## Crystals that contain tellurium: calculated minimum direct gaps

For 10 crystals that contain tellurium, the minimum direct gaps were calculated in VASP at the r2SCAN level and are listed below. Before these calculations, all structures were relaxed using rev-vdW-DF2. Mean atomic mass in the table comes from the chemical formula, not from the calculations.

| crystal | structure | minimum direct gap (eV) | mean atomic mass (u) |
|---|---|---|---|
| Ag2TeO3 | Pma2 | 1.942 | 65.22 |
| WMoTe2S2 | P3m1 | 1.357 | 99.85 |
| WMo3Te2Se6 | P3m1 | 1.076 | 100.06 |
| GaBiTeSe2 | Cm | 0.887 | 112.85 |
| W4Te7S | Cm | 0.885 | 138.38 |
| Mo4Te7Se | P3m1 | 0.633 | 113.00 |
| Pb4TeSeS2 | Pmm2 | 0.615 | 137.44 |
| Sn2BiSb3Te8 | Cm | 0.298 | 130.89 |
| Bi2TeSe | P3m1 | 0.296 | 156.13 |
| GeBi2Te2S2 | R3m | 0.239 | 115.70 |

By and large, minimum direct gap decreases as mean atomic mass increases across these crystals. One exception: W4Te7S has the higher mean atomic mass (138.38 u against 115.70 u for GeBi2Te2S2), yet its minimum direct gap (0.885 eV) is larger than that of GeBi2Te2S2 (0.239 eV).